# Electron affinity, ionisation energy and band gap of films that contain oxygen

For 12 films that contain oxygen, the electron affinity, ionisation energy and band gap were calculated with r2SCAN+rVV10. The program used was VASP 6.6.1. The table below shows the results. Before these calculations, the structures had been relaxed with PBEsol, which is a different method.

```
crystal           crystal structure                    film  electron affinity (eV)  ionisation energy (eV)  band gap (eV)
La2O3(0001)                   P-3m1                  12.1 Å                     1.3                    5.75          4.438
RbSO2F(001)                  P2_1/m                   6.8 Å                     1.7                    6.60          4.892
Al2CO(11-20)                  P-6m2                   8.6 Å                     2.7                    5.33          2.662
HfSiO4(110)                I4_1/amd                  11.6 Å                     3.2                    8.29          5.120
ScPO4(110)                 I4_1/amd                   4.7 Å                     3.5                    8.22          4.706
Bi2O3(001)                  P-42_1c                   5.5 Å                     3.9                    6.71          2.803
HfTiO4(100)                      C2                   9.7 Å                     4.5                    8.01          3.505
TiO2(001)                  I4_1/amd                  12.0 Å                     4.7                    6.46          1.738
Zr3Hf3Se4O8(001)                  –  8 Å, Se at the surface                     4.9                    6.80          1.893
Cd2As2O7(110)                  C2/m                  16.4 Å                     5.1                    7.58          2.431
SnSiO4(100)                 P-42_1m                   8.9 Å                     5.3                    7.81          2.519
V2O5(010)                         –  12 Å, O at the surface                     5.4                    6.96          1.508
```

The band gap is largest for HfSiO4(110), at 5.120 eV, and smallest for V2O5(010), at 1.508 eV. The electron affinity and the band gap tend to move in opposite directions: a larger electron affinity usually goes with a smaller band gap.

The tendency does not hold for HfSiO4(110) and La2O3(0001). For HfSiO4(110), the electron affinity is 3.2 eV and the band gap is 5.120 eV. For La2O3(0001), they are 1.3 eV and 4.438 eV. So HfSiO4(110) has the larger electron affinity but the larger band gap. SnSiO4(100) and TiO2(001) break the tendency too. The electron affinity of SnSiO4(100) is larger, at 5.3 eV compared with 4.7 eV for TiO2(001), but its band gap is larger, at 2.519 eV compared with 1.738 eV.